Maximum atomic spin moment and distance to the site's neighbours across scandium-doped crystals that contain oxygen

The table lists maximum atomic spin moment and distance to the site's neighbours for 11 scandium-doped crystals that contain oxygen. All values were calculated with PBEsol in the unnamed code.

```
crystal    crystal structure                      defect  max. spin moment of an atom (μB)  mean distance to neighbours (Å)
WO3                   P4/ncc  Sc-doped, cell of 32 atoms                             0.748                           2.0227
Zr2HfGeO8                 Pm  Sc-doped, cell of 24 atoms                             0.232                           2.0482
LiTaO3                   R3c  Sc-doped, cell of 70 atoms                             0.356                           2.0726
Nb2O5                   C2/c  Sc-doped, cell of 28 atoms                             0.644                           2.0873
MgO2                    Pa-3  Sc-doped, cell of 48 atoms                             0.119                           2.1071
Sr3V2O8                 R-3m  Sc-doped, cell of 52 atoms                             0.104                           2.1925
CaWO4                 I4_1/a  Sc-doped, cell of 48 atoms                             0.162                           2.2521
CaMoO4                I4_1/a  Sc-doped, cell of 48 atoms                             0.180                           2.2570
SrO2                    Cmcm  Sc-doped, cell of 48 atoms                             0.602                           2.2914
CaAl2O4               P2_1/m  Sc-doped, cell of 28 atoms                             0.493                           2.3603
Ba2NbFeO6             P4/mmm  Sc-doped, cell of 30 atoms                             3.256                           2.6963
```

The largest distance to the site's neighbours belongs to Sc-doped Ba2NbFeO6, at 2.6963 Å. The smallest belongs to Sc-doped WO3, at 2.0227 Å. Knowing the maximum atomic spin moment of a crystal here says little about its distance to the site's neighbours.